Using AM05 as implemented in VASP 6.6.1, the density, lattice parameter c and volume per atom were computed for 10 crystals of space group Imm2 that contain nitrogen. The table summarizes these values. While the other quantities were calculated, the mean atomic mass is obtained simply from the formula.

| crystal | density (g/cm³) | c (Å) | mean atomic mass (u) | volume per atom (Å³) |
|---|---|---|---|---|
| B3PN2 | 3.3 | 3.938 | 15.24 | 7.627 |
| B3P2N | 3.2 | 4.232 | 18.06 | 9.492 |
| CrWN2 | 12.1 | 4.771 | 65.96 | 9.075 |
| VWN2 | 11.8 | 4.823 | 65.70 | 9.214 |
| WMoN2 | 12.8 | 4.921 | 76.95 | 9.951 |
| AlWN2 | 10.5 | 4.935 | 59.71 | 9.483 |
| Al3P2N | 2.6 | 5.033 | 26.15 | 16.457 |
| TaNbN2 | 11.7 | 5.081 | 75.47 | 10.695 |
| Ga3P2N | 4.7 | 5.087 | 47.52 | 16.784 |
| ZrWN2 | 11.5 | 5.163 | 75.77 | 10.901 |

The values of volume per atom span the interval between B3PN2, at 7.627 Å³, and Ga3P2N, at 16.784 Å³. A larger lattice parameter c usually goes together with a larger volume per atom in this table. Not every pair follows this rule. With 4.823 Å against 4.232 Å, VWN2 has a larger lattice parameter c than B3P2N, but its volume per atom is smaller: 9.214 Å³ compared with 9.492 Å³. In the series B3P2N 9.492 Å³, Al3P2N 16.457 Å³, Ga3P2N 16.784 Å³, only one element changes, moving down a group of the periodic table, and the volume per atom rises at each step. The 4 crystals that contain phosphorus have a mean volume per atom of 12.590 Å³, compared with 9.886 Å³ for the others. Little separates Al3P2N and TaNbN2 in lattice parameter c (5.033 Å and 5.081 Å), but their volume per atom clearly differs, at 16.457 Å³ and 10.695 Å³ respectively.